A table of density of states near the Fermi level and work function for films with (11-20) faces

We calculated the density of states near the Fermi level and work function of 10 films with (11-20) faces with AM05, using SIESTA 5.4.2. The results are shown in the table below. Before these calculations, the crystal structures had been relaxed with PBEsol.

\begin{tabular}{lrrrr}
\hline
crystal & crystal structure & film & DOS within 0.2 eV of the Fermi level (states/eV per atom) & work function (eV) \\
\hline
CrAgTe2(11-20) & P-3m1 & 8.3 Å & 0.34 & 4.72 \\
ZrWC2(11-20) & P-6m2 & 7.6 Å & 0.49 & 2.96 \\
MnNiTe2(11-20) & R-3m & 5.7 Å & 0.54 & 3.84 \\
CoCu(11-20) & R-3m & 6.2 Å & 0.99 & 4.30 \\
Si3Ge2C(11-20) & P3m1 & 5.5 Å & 0.41 & 4.65 \\
NiAs(11-20) & – & 7 Å, Ni at the surface & 0.61 & 4.79 \\
ZrNbN2(11-20) & P-6m2 & 9.1 Å & 0.55 & 3.22 \\
FeNiAs2(11-20) & – & 7 Å, Fe at the surface & 0.77 & 4.73 \\
GePb(11-20) & P3m1 & 7.8 Å & 0.41 & 3.85 \\
Ta2AsP(11-20) & P-6m2 & 10.0 Å & 0.54 & 4.00 \\
\hline
\end{tabular}

In this table, the work function and the density of states near the Fermi level do not seem to be related in any clear way. CrAgTe2(11-20) and NiAs(11-20) have nearly the same work function, 4.72 eV and 4.79 eV, but their density of states near the Fermi level differs clearly: 0.34 states/eV per atom against 0.61 states/eV per atom.